The table covers 12 crystals that contain antimony. Its columns give the densities, as calculated with LDA in the unnamed plane-wave code. The mean atomic mass is not a calculated result. It follows from the chemical formula.

| crystal | structure | mean atomic mass (u) | density (g/cm³) |
|---|---|---|---|
| PtSb | rock salt | 158.4 | 13.13 |
| PtSb | NiAs type | 158.4 | 13.02 |
| BiSb | CsCl type | 165.4 | 9.96 |
| LaAuSb2 | P4/nmm | 144.8 | 9.73 |
| AuSb2 | fluorite | 146.8 | 9.63 |
| PbSb | rock salt | 164.5 | 9.15 |
| BiSb | rock salt | 165.4 | 9.01 |
| SrCu2Sb2 | P4/nmm | 91.6 | 7.24 |
| GeSb4Te7 | P-3m1 | 121.1 | 6.75 |
| LaSb | rock salt | 130.3 | 6.59 |
| GeSb2Te4 | I-4m2 | 118.1 | 6.53 |
| Sb2S3 | Pnma | 67.9 | 4.97 |

Crystals with a higher density mostly have a higher mean atomic mass as well. Compare PtSb (rock salt) and BiSb (rock salt). The density is 13.13 g/cm³ for PtSb (rock salt) and 9.01 g/cm³ for BiSb (rock salt). The mean atomic mass is 158.4 u for PtSb (rock salt) and 165.4 u for BiSb (rock salt). So PtSb (rock salt) has the higher density but the lower mean atomic mass. Density equals mean atomic mass divided by volume per atom. The mean atomic mass of BiSb (rock salt) is larger than that of PtSb (rock salt). Its volume per atom is also larger, 30.5 Å³ against 20.0 Å³. The volume wins, and BiSb (rock salt) is the less dense crystal. PtSb (rock salt) has the highest density in the table (13.13 g/cm³). The lowest belongs to Sb2S3 (4.97 g/cm³).